Data brief: density, band gap and volume per atom of crystals that contain nitrogen

Using PBE in the unnamed code, the density, band gap and volume per atom were calculated for 8 crystals that contain nitrogen, and the results are tabulated below. Band gaps from PBE typically fall short of measured values. Densities calculated with PBE are usually a little low, because its volumes are slightly larger than measured.

| crystal | structure | density (g/cm³) | band gap (eV) | volume per atom (Å³) |
|---|---|---|---|---|
| AlBN2 | chalcopyrite | 3.38 | 2.9 | 8.09 |
| AlN | Fdd2 | 3.48 | 3.2 | 9.79 |
| TaN | P6/mmm | 13.84 | 0.0 | 11.70 |
| Ca5Ge2N6 | C2/c | 3.56 | 2.0 | 15.43 |
| Y4S3N2 | C2/m | 4.15 | 1.4 | 21.34 |
| Y2TaN3 | P6/mmm | 4.88 | 0.0 | 22.75 |
| Ca2SiN2 | P6/mmm | 1.65 | 0.0 | 27.46 |
| Ca2Zr2N | I4/mmm | 2.98 | 0.0 | 30.87 |

The volume per atom and the band gap broadly run in opposite directions: crystals with a larger volume per atom generally have a smaller band gap. Y4S3N2 and TaN run against this: Y4S3N2 has the larger volume per atom (21.34 Å³ against 11.70 Å³), yet its band gap is larger, 1.4 eV against 0.0 eV.